## Point defects in crystals that contain phosphorus compared by distance to the site's neighbours and change in volume per atom

Using VASP and PBE, the distance to the site's neighbours and change in volume per atom were calculated for 16 point defects in crystals that contain phosphorus, as listed in the table below.

| crystal | crystal structure | defect | mean distance to neighbours (Å) | change in volume (%) |
|---|---|---|---|---|
| Ca2PI | R-3m | 25% Se | 3.14 | −4.60 |
| AlIn4P5 | R3m | Ru-doped, cell of 30 atoms | 2.28 | −2.08 |
| AlIn6As2P5 | R3m | 5.56% Si | 2.37 | −0.91 |
| Al2In2SbAs2P | Pm | 12.5% Mg | 2.69 | −0.90 |
| Al2Ga2Sb2AsP | Pm | 25% Si | 2.57 | −0.15 |
| ZnP2 | P2_1/c | 12.5% Ag | 2.48 | 0.75 |
| AlGa2In2P5 | R3m | 20% Si | 2.58 | 0.80 |
| GaP | zinc blende | Mg-doped, cell of 32 atoms | 2.49 | 0.99 |
| NaSrIn3P4 | P-43m | Hg-doped, cell of 36 atoms | 2.58 | 1.42 |
| Al2GaIn2P5 | Cm | Pb-doped, cell of 30 atoms | 2.71 | 1.50 |
| GaInP2 | P3m1 | 16.7% Cd | 2.58 | 1.67 |
| AlInP2 | Cm | Sn-doped, cell of 32 atoms | 2.59 | 1.98 |
| Ga2AsP | R3m | 25% S | 2.51 | 2.32 |
| CoP3 | Im-3 | 4.17% Te | 2.45 | 2.71 |
| Ga3SbP2 | P3m1 | 16.7% Cd | 2.56 | 3.05 |
| Al8P3N5 | P3m1 | 12.5% Pb | 2.61 | 12.74 |

The distance to the site's neighbours does not follow the change in volume per atom in any clear way here. Of all the crystals listed, Ca2PI with 25% Se comes out with the largest distance to the site's neighbours (3.14 Å), while Ru-doped AlIn4P5 has the smallest (2.28 Å).